Here are the mean nearest-neighbour distance and minimum direct gap I calculated for 11 crystals that contain silicon, using PBE as implemented in SIESTA 5.4.2.

| crystal | structure | mean nearest-neighbour distance (Å) | minimum direct gap (eV) |
|---|---|---|---|
| SiGeO4 | Ima2 | 1.671 | 3.76 |
| ZrSi2O6 | C222 | 1.674 | 5.32 |
| CdSiO3 | C2/m | 1.763 | 2.10 |
| HfSiO4 | P4/nbm | 1.771 | 3.96 |
| In2SiGeO7 | Cm | 1.792 | 2.10 |
| Mg4SiGeO8 | P3m1 | 1.835 | 3.59 |
| Ge2SiN4 | R3m | 1.896 | 1.74 |
| SiGeSn4O8 | P3m1 | 1.972 | 1.42 |
| SrSi2PbO6 | P4/mmm | 2.016 | 2.88 |
| Si5Ge3 | P3m1 | 2.409 | 0.49 |
| ZrSiGe2 | R3m | 2.498 | 0.44 |

The mean nearest-neighbour distance and the minimum direct gap broadly run against each other here, so that a larger mean nearest-neighbour distance usually comes with a smaller minimum direct gap. Not every pair fits, though. Mg4SiGeO8 has a mean nearest-neighbour distance of 1.835 Å and CdSiO3 one of 1.763 Å, so Mg4SiGeO8 is the one with the larger mean nearest-neighbour distance, and still its minimum direct gap of 3.59 eV is larger than the 2.10 eV of CdSiO3. No crystal in the table has a mean nearest-neighbour distance above that of ZrSiGe2, which is 2.498 Å, or below that of SiGeO4, which is 1.671 Å.